Calculations with r2SCAN in VASP 6.6.1 gave the minimum direct gap and volume per atom of 9 crystals that contain fluorine, which the table reports. The mean atomic mass is taken from the formula, not calculated.

| crystal | structure | minimum direct gap (eV) | mean atomic mass (u) | volume per atom (Å³) |
|---|---|---|---|---|
| NaBF4 | Cmcm | 9.482 | 18.30 | 11.4 |
| Na3ScF6 | P2_1/c | 7.934 | 22.79 | 12.8 |
| Na3YF6 | P2_1/c | 7.603 | 27.19 | 13.9 |
| NaAgF2 | P3m1 | 1.391 | 42.21 | 13.2 |
| BaMgCl2F2 | Cm | 5.711 | 45.09 | 21.2 |
| RbK2BiF6 | Fm-3m | 4.955 | 48.66 | 22.9 |
| K2PtF4 | P4/mmm | 2.122 | 49.90 | 18.2 |
| AgAuF4 | I4/mcm | 1.109 | 63.47 | 14.6 |
| BiOF | P4/nmm | 3.723 | 81.33 | 14.5 |

The volume per atom ranges from 11.4 Å³ for NaBF4 to 22.9 Å³ for RbK2BiF6. Crystals with a larger volume per atom tend to have a higher mean atomic mass.

BaMgCl2F2 and BiOF depart from this tendency. The volume per atom of BaMgCl2F2 is larger (21.2 Å³ against 14.5 Å³), but its mean atomic mass is lower (45.09 u against 81.33 u). Splitting the table gives 4 crystals that contain sodium, with a mean volume per atom of 12.8 Å³. The other crystals average 18.3 Å³.